For 8 point defects in crystals that contain arsenic we computed the density of states near the Fermi level, maximum shift of a host atom, outward shift of the neighbours and defect formation energy at the PBE level in VASP. The results are given in the following table.

```
crystal      crystal structure                                                defect  DOS within 0.4 eV of the Fermi level (states/eV per atom)  max. shift of a host atom (Å)  mean outward shift of neighbours (Å)  defect formation energy (eV)
Mg3Cu3As4                P-43m                   Mg-on-Cu antisite, cell of 40 atoms                                                        0.4                          0.720                                 0.170                         -0.81
InBSbAs                   P3m1                   Sb-on-As antisite, cell of 36 atoms                                                        0.1                          0.147                                 0.147                          0.96
TaWAs4                      Cm                    As-on-W antisite, cell of 36 atoms                                                        0.3                          0.184                                 0.085                          1.74
InPt5As                 P4/mmm                   Pt-on-As antisite, cell of 28 atoms                                                        0.5                          0.088                                 0.076                          2.10
ZnSnAsP                    R3m                    Zn-on-P antisite, cell of 28 atoms                                                        0.2                          0.316                                 0.063                          0.75
Ga4In2As3N3               P3m1     As-on-In antisite (3-fold site), cell of 36 atoms                                                        0.2                          0.178                                 0.006                          2.06
BaPd2As2                I4/mmm                          Ba vacancy, cell of 24 atoms                                                        0.6                          0.099                                 0.005                          3.49
AlGaAsN                   P3m1  As vacancy (next to 3 Al and 1 Ga), cell of 31 atoms                                                        0.1                          0.452                                -0.191                          1.10
```

On the whole, the maximum shift of a host atom goes down as the defect formation energy goes up: where the defect formation energy is higher, the maximum shift of a host atom is mostly smaller. One exception is the As-on-W antisite in TaWAs4 compared with the Sb-on-As antisite in InBSbAs: the As-on-W antisite in TaWAs4 has the higher defect formation energy of the two (1.74 eV against 0.96 eV), yet its maximum shift of a host atom is larger (0.184 Å against 0.147 Å). The largest maximum shift of a host atom in the table belongs to the Mg-on-Cu antisite in Mg3Cu3As4 (0.720 Å), and the smallest to the Pt-on-As antisite in InPt5As (0.088 Å). If we take only the 3 crystals that contain indium, the mean maximum shift of a host atom is 0.138 Å. For the rest it is 0.354 Å.

The energies below are for neutral defects, with the pure elements as the reference for atoms added or removed.